Computed density of states near the Fermi level and formation energy of crystals of space group I-4m2

The table covers 9 crystals of space group I-4m2. Their density of states near the Fermi level and formation energy were not measured but calculated, using PBE as implemented in VASP 6.6.1. No calculation was needed for the mean atomic mass, which followed from the formula.

| crystal | mean atomic mass (u) | DOS within 0.2 eV of the Fermi level (states/eV per atom) | formation energy (eV/atom) |
|---|---|---|---|
| Tl5BiSb4 | 171.79 | 0.20 | 0.15 |
| Ga2GeS4 | 48.62 | 0.22 | -0.30 |
| GePb3C2 | 119.71 | 0.25 | 1.14 |
| MgCuPCl | 38.57 | 0.46 | -0.48 |
| SiPb | 117.64 | 0.49 | 0.56 |
| GaGeBiTe4 | 123.10 | 0.56 | -0.03 |
| TiAlAgRu | 70.95 | 0.69 | -0.26 |
| Fe2CoNi | 57.33 | 0.83 | 0.00 |
| FeCoPd2 | 81.90 | 1.06 | 0.01 |

In most pairs of crystals, the one with the higher formation energy also had the higher mean atomic mass. An example that did not follow was GePb3C2 against Tl5BiSb4. The formation energy was 1.14 eV/atom for GePb3C2 and 0.15 eV/atom for Tl5BiSb4, yet the mean atomic mass of GePb3C2 (119.71 u) was lower than that of Tl5BiSb4 (171.79 u). Of all entries, GePb3C2 had the highest formation energy, at 1.14 eV/atom, and MgCuPCl the lowest, at -0.48 eV/atom. Some of the crystals listed here exist only on paper. The calculations did not establish whether each of them can be made.